# Lattice parameter a, maximum zone-centre phonon frequency without LO shift and density of crystals with the rock-salt structure

This screening covered 11 crystals with the rock-salt structure. Their lattice parameter a, maximum zone-centre phonon frequency without LO shift and density were computed with PET-MAD-S 1.6 in UPET 0.3.1 and are collected in the table. Mean atomic masses were not computed in this study but derived from the formulas.

| crystal | mean atomic mass (u) | a (Å) | max. phonon at Γ, no LO shift (cm⁻¹) | density (g/cm³) |
|---|---|---|---|---|
| GaBi | 139.4 | 5.9311 | 96.69 | 8.9 |
| YBi | 148.9 | 6.3241 | 132.84 | 7.8 |
| NbC | 52.5 | 4.5002 | 408.82 | 7.6 |
| AgI | 117.4 | 6.1588 | 49.65 | 6.7 |
| ScTe | 86.3 | 5.8793 | 203.71 | 5.6 |
| ScSe | 62.0 | 5.4542 | 249.40 | 5.1 |
| AlN | 20.5 | 4.0388 | 446.67 | 4.1 |
| ScS | 38.5 | 5.2125 | 323.98 | 3.6 |
| SrS | 59.8 | 6.0490 | 188.00 | 3.6 |
| RbCl | 60.5 | 6.6132 | 118.84 | 2.8 |
| KF | 29.0 | 5.3209 | 202.74 | 2.6 |

There is a general trend for the mean atomic mass and the density to rise together, although it does not hold for every crystal. The trend has exceptions. ScSe has a higher mean atomic mass than NbC (62.0 u against 52.5 u), yet its density, 5.1 g/cm³, is lower than that of NbC, 7.6 g/cm³. Although its atoms are heavier, ScSe is the less dense of the two because they take up more room, 20.28 Å³ per atom against 11.39 Å³ for NbC. The density climbs without a break along ScS 3.6 g/cm³, ScSe 5.1 g/cm³, ScTe 5.6 g/cm³, where one element is replaced by the one below it in the periodic table. The density ranges from 2.6 g/cm³ for KF to 8.9 g/cm³ for GaBi.